### Results for gold-doped crystals: change in volume per atom and substitution energy

This step of the workflow collects the change in volume per atom and substitution energy of 6 gold-doped crystals, each calculated with PBEsol using CP2K.

| crystal | crystal structure | defect | change in volume (%) | substitution energy (eV) |
|---|---|---|---|---|
| Bi2SeO2 | I4/mmm | Au-doped, cell of 25 atoms | 4.9 | 3.174 |
| CoSi2 | R-3m | Au-doped, −1% biaxial strain in the (111) plane, cell of 24 atoms | 2.5 | 1.919 |
| HgZnTe2 | R3m | Au-doped, cell of 28 atoms | -0.1 | 1.211 |
| PtSn2 | fluorite | Au-doped, cell of 24 atoms | 1.3 | 0.882 |
| CdSnSb2 | I-42d | Au-doped, +0.75% biaxial strain in the (001) plane, cell of 32 atoms | -0.4 | 0.272 |
| Ag | fcc | Au-doped, cell of 27 atoms | 0.0 | -0.197 |

In this table, a larger change in volume per atom mostly goes along with a higher substitution energy. Au-doped HgZnTe2 and Au-doped PtSn2 are one counterexample. The change in volume per atom of Au-doped PtSn2 (1.3 %) is larger than that of Au-doped HgZnTe2 (-0.1 %), but the substitution energy of Au-doped PtSn2 (0.882 eV) is lower than that of Au-doped HgZnTe2 (1.211 eV). The largest change in volume per atom in the table belongs to Au-doped Bi2SeO2 (4.9 %), and the smallest to Au-doped CdSnSb2 (-0.4 %).

Defect energies in this workflow are for neutral defects, where atoms are exchanged with the pure elements.